Computed volume per atom and density for crystals that contain lead

Below are r2SCAN values of volume per atom and density for 19 crystals that contain lead, all calculated with the unnamed plane-wave code.

| crystal | volume per atom (Å³) | density (g/cm³) |
|---|---|---|
| Cs2Pb2IBr2Cl3 (Pmm2) | 40.73 | 4.4 |
| RbPbBr3 (Pnma) | 36.06 | 4.9 |
| K2ZnPbAs2 (P-6m2) | 31.51 | 4.4 |
| Zn2Pb2TeSe2S (P3m1) | 30.38 | 5.9 |
| Si3GeSnPb3 (Cm) | 29.45 | 6.3 |
| SiGe4SnPb2 (I-4) | 28.01 | 6.3 |
| SnPb3S4 (Cmmm) | 26.15 | 6.9 |
| SiGe2Pb (P-4m2) | 26.01 | 6.1 |
| PbSeS (P4/mbm) | 25.56 | 6.9 |
| LiAu2Sn2Pb (R3m) | 24.08 | 9.7 |
| Si7Ge4Pb (Cm) | 22.31 | 4.3 |
| PdPb (NiAs type) | 22.02 | 11.8 |
| NiRhPb4 (I422) | 21.86 | 12.5 |
| Th3Co3Sn2Pb (Amm2) | 21.36 | 11.4 |
| Nb3SnPb2O9 (P-3m1) | 13.32 | 7.9 |
| ZnIn2PbO6 (P-6m2) | 13.17 | 7.5 |
| HfTi2Pb3O9 (Cmmm) | 12.88 | 8.9 |
| ZnPbO3 (R-3) | 12.27 | 8.7 |
| HfTi2PbO6 (P4/mmm) | 11.52 | 8.3 |

Values of density range from 4.3 g/cm³ for Si7Ge4Pb to 12.5 g/cm³ for NiRhPb4. In most cases, the larger the volume per atom, the lower the density. Exceptions exist. One is Si3GeSnPb3, whose volume per atom of 29.45 Å³ is larger than the 22.31 Å³ of Si7Ge4Pb, while its density of 6.3 g/cm³ is higher than the 4.3 g/cm³ of Si7Ge4Pb. The higher density of Si3GeSnPb3 comes from its heavier atoms: 112.1 u on average, against 57.9 u for Si7Ge4Pb. This outweighs its larger volume per atom. The volume per atom of Si7Ge4Pb (22.31 Å³) is close to that of PdPb (22.02 Å³), yet their density values differ clearly (4.3 g/cm³ and 11.8 g/cm³).